### Minimum direct gap, ionisation energy and electron affinity of films that contain nitrogen

The table lists 7 films that contain nitrogen. For each, it gives the minimum direct gap, ionisation energy and electron affinity. All values were calculated with HISS in the unnamed code. Before these calculations, the structures were relaxed. The method for that step was HSE06.

| crystal | crystal structure | film | minimum direct gap (eV) | ionisation energy (eV) | electron affinity (eV) |
|---|---|---|---|---|---|
| Ca2PN3(001) | Cmce | 16.8 Å | 3.97 | 5.121 | 1.16 |
| CdSiN2(010) | Pna2_1 | 6.7 Å | 3.61 | 6.621 | 3.37 |
| Zn2GaNO2(100) | Cmc2_1 | 14.4 Å | 3.59 | 6.746 | 3.15 |
| La2SeNF(110) | C2/m | 15.1 Å | 3.40 | 5.198 | 1.82 |
| GeN2(001) | Pa-3 | 7.0 Å | 3.35 | 5.825 | 3.11 |
| ZrZnN2(11-20) | P3m1 | 4.9 Å | 3.35 | 4.939 | 1.74 |
| Ba3ZnN2O(110) | P4/mmm | 8.6 Å | 1.73 | 3.025 | 1.30 |

A larger electron affinity mostly goes with a higher ionisation energy. The link is not strict. Not every pair fits. CdSiN2(010) has the larger electron affinity, 3.37 eV compared with 3.15 eV for Zn2GaNO2(100). Its ionisation energy, 6.621 eV, is lower than the 6.746 eV of Zn2GaNO2(100). Zn2GaNO2(100) has the highest ionisation energy in the table, at 6.746 eV. Ba3ZnN2O(110) has the lowest, at 3.025 eV.